The table lists the calculated density of states near the Fermi level and surface energy of 6 films with (0001) faces, obtained at the PBEsol level with GPAW with local orbitals.

| crystal | crystal structure | film | DOS within 0.2 eV of the Fermi level (states/eV per atom) | surface energy (J/m²) |
|---|---|---|---|---|
| Mn3Ge(0001) | P6_3/mmc | 8.2 Å | 1.578 | 2.2 |
| NbGe2(0001) | P6_222 | 9.0 Å | 0.836 | 2.0 |
| Rh3Si2(0001) | P-3m1 | 15.1 Å | 0.450 | 2.0 |
| Ti2O3(0001) | R-3c | 4.6 Å | 0.614 | 1.4 |
| InAu3O2(0001) | R-3m | 13.5 Å | 0.020 | 0.4 |
| InCu3O2(0001) | R-3m | 9.7 Å | 0.048 | 0.3 |

No crystal in the table exceeded the surface energy of Mn3Ge(0001), which came to 2.2 J/m², and none fell below the 0.3 J/m² of InCu3O2(0001). Where the surface energy was higher, the density of states near the Fermi level was usually higher too. Not every pair followed this tendency. Rh3Si2(0001) had the higher surface energy (2.0 J/m² against 1.4 J/m² for Ti2O3(0001)), yet its density of states near the Fermi level was lower: 0.450 states/eV per atom against 0.614 states/eV per atom. Averaged over the 3 crystals that contain oxygen, the surface energy came to 0.7 J/m². For the others it was 2.1 J/m².